The table lists the mean nearest-neighbour distance, Young's modulus, longitudinal speed of sound and transverse speed of sound of 17 crystals of four elements, calculated with SevenNet-l3i5 in SevenNet.

```
crystal                mean nearest-neighbour distance (Å)  Young's modulus (GPa)  longitudinal speed of sound (km/s)  transverse speed of sound (km/s)
Y2ScAlO6 (P-6m2)                                      2.03                  183.2                                 7.6                             3.978
Ti3Nb3Al2C4 (P3m1)                                    2.27                  224.0                                 7.3                             3.974
VWCN (P3m1)                                           2.13                  414.7                                 6.9                             3.822
SiGeSnN4 (I2_12_12_1)                                 1.82                  202.9                                 7.2                             3.804
Hf2TiVO8 (P-1)                                        1.98                  237.4                                 6.9                             3.596
La2ScInO6 (C2/m)                                      2.17                  158.2                                 5.9                             3.093
Sc4SeS2O3 (C2)                                        2.25                   88.6                                 6.2                             2.970
InPN2O (Cm)                                           1.73                  100.5                                 5.7                             2.863
Mg2ZnCdO4 (Pm)                                        2.02                   97.8                                 5.9                             2.837
Fe3Ni7PdPt (Pmmm)                                     2.49                  216.6                                 5.6                             2.821
Al3NiRhRu (P4mm)                                      2.56                  151.3                                 6.1                             2.766
LaScTa2O8 (P2)                                        1.99                  126.2                                 5.3                             2.573
MnFe2Co5Pd4 (Pmm2)                                    2.52                  161.9                                 5.2                             2.501
Ni6Ru2Si3Ge (Pm)                                      2.34                  128.8                                 5.5                             2.381
Sc2TaNbRu4 (P4/nmm)                                   2.75                  139.4                                 5.2                             2.264
Cu2Pt2Te3S (I4/mmm)                                   2.67                   81.1                                 3.9                             1.744
In8Sb6AsP (Imm2)                                      2.75                   39.7                                 3.4                             1.673
```

Y2ScAlO6 and Mg2ZnCdO4 match closely in mean nearest-neighbour distance (2.03 Å, 2.02 Å) yet not in transverse speed of sound (3.978 km/s, 2.837 km/s). Where the mean nearest-neighbour distance is larger, the transverse speed of sound is usually lower. The tendency fails for Ti3Nb3Al2C4 and InPN2O. Although Ti3Nb3Al2C4 has the larger mean nearest-neighbour distance, 2.27 Å against 1.73 Å, its transverse speed of sound of 3.974 km/s is higher than the 2.863 km/s of InPN2O. The comparison of Sc4SeS2O3 with LaScTa2O8 gives one more exception. Although Sc4SeS2O3 has the larger mean nearest-neighbour distance (2.25 Å against 1.99 Å), its transverse speed of sound is higher than that of LaScTa2O8 (2.970 km/s against 2.573 km/s).